## Point defects in crystals that contain arsenic and their calculated defect formation energy, outward shift of the neighbours and maximum shift of a host atom

Using UPET with PET-OMat-S, we computed the defect formation energy, outward shift of the neighbours and maximum shift of a host atom of 8 point defects in crystals that contain arsenic, and the table reports the results.

| crystal | crystal structure | defect | defect formation energy (eV) | mean outward shift of neighbours (Å) | max. shift of a host atom (Å) |
|---|---|---|---|---|---|
| Al2AsP | R3m | As vacancy, cell of 27 atoms | 3.4 | -0.1 | 0.380 |
| GaInAs2 | P-4m2 | Ga vacancy, cell of 31 atoms | 2.9 | -0.3 | 0.275 |
| Al5AsP4 | Imm2 | Al vacancy (next to 1 As and 3 P), cell of 29 atoms | 4.9 | -0.1 | 0.257 |
| Al2GaAs3 | Imm2 | As vacancy (next to 2 Al and 2 Ga), cell of 29 atoms | 3.4 | -0.2 | 0.243 |
| FeSbAs | Pmn2_1 | Fe vacancy, cell of 23 atoms | 1.4 | 0.0 | 0.134 |
| Ga2AsP | R3m | Ga-on-P antisite, cell of 28 atoms | 2.1 | 0.1 | 0.082 |
| SrFe2As2 | I4/mmm | Sr vacancy, cell of 24 atoms | 2.5 | 0.0 | 0.076 |
| Al4As3P | R3m | P-on-As antisite (site 1 of 3), cell of 32 atoms | -0.3 | -0.1 | 0.073 |

The defect formation energy ranges from -0.3 eV for the P-on-As antisite in Al4As3P to 4.9 eV for the Al vacancy in Al5AsP4. Crystals with a larger maximum shift of a host atom tend to have a higher defect formation energy as well, although the trend is not strict. An example that departs from the trend is the Fe vacancy in FeSbAs. Its maximum shift of a host atom of 0.134 Å lies above the 0.076 Å of the Sr vacancy in SrFe2As2, yet its defect formation energy is lower: 1.4 eV against 2.5 eV.